### Calculated mean nearest-neighbour distance and maximum zone-centre phonon frequency without LO shift for crystals of space group Fm-3m

Calculated with MACE-MPA-0 in MACE 0.3.16, the mean nearest-neighbour distance and maximum zone-centre phonon frequency without LO shift of 9 crystals of space group Fm-3m are listed here. Whether every crystal here can actually be made is not shown by calculations of this kind. Some exist only on paper.

```json
[
  {"crystal": "MgMoPb2O6", "mean nearest-neighbour distance (Å)": 2.141, "max. phonon at Γ, no LO shift (cm⁻¹)": 777.7},
  {"crystal": "W3Mo", "mean nearest-neighbour distance (Å)": 2.746, "max. phonon at Γ, no LO shift (cm⁻¹)": 217.4},
  {"crystal": "Sr2MgOsO6", "mean nearest-neighbour distance (Å)": 2.126, "max. phonon at Γ, no LO shift (cm⁻¹)": 774.2},
  {"crystal": "MnFeNi6", "mean nearest-neighbour distance (Å)": 2.517, "max. phonon at Γ, no LO shift (cm⁻¹)": 291.6},
  {"crystal": "ScCd2SbO6", "mean nearest-neighbour distance (Å)": 2.153, "max. phonon at Γ, no LO shift (cm⁻¹)": 819.4},
  {"crystal": "ScHg2SbO6", "mean nearest-neighbour distance (Å)": 2.164, "max. phonon at Γ, no LO shift (cm⁻¹)": 802.2},
  {"crystal": "ScZn2SbO6", "mean nearest-neighbour distance (Å)": 2.134, "max. phonon at Γ, no LO shift (cm⁻¹)": 877.4},
  {"crystal": "ScTaPb2Se6", "mean nearest-neighbour distance (Å)": 2.750, "max. phonon at Γ, no LO shift (cm⁻¹)": 261.5},
  {"crystal": "La2ZrCoO6", "mean nearest-neighbour distance (Å)": 2.171, "max. phonon at Γ, no LO shift (cm⁻¹)": 702.5}
]
```

Broadly, mean nearest-neighbour distance falls as maximum zone-centre phonon frequency without LO shift rises. An exception is ScCd2SbO6. Its maximum zone-centre phonon frequency without LO shift, 819.4 cm⁻¹, is higher than that of Sr2MgOsO6, 774.2 cm⁻¹, but its mean nearest-neighbour distance, 2.153 Å, is larger than the 2.126 Å of Sr2MgOsO6.

At the ends of the maximum zone-centre phonon frequency without LO shift range stand W3Mo, with 217.4 cm⁻¹, and ScZn2SbO6, with 877.4 cm⁻¹. In the series ScZn2SbO6 877.4 cm⁻¹, ScCd2SbO6 819.4 cm⁻¹, ScHg2SbO6 802.2 cm⁻¹, one element moves down its group and the maximum zone-centre phonon frequency without LO shift falls each time.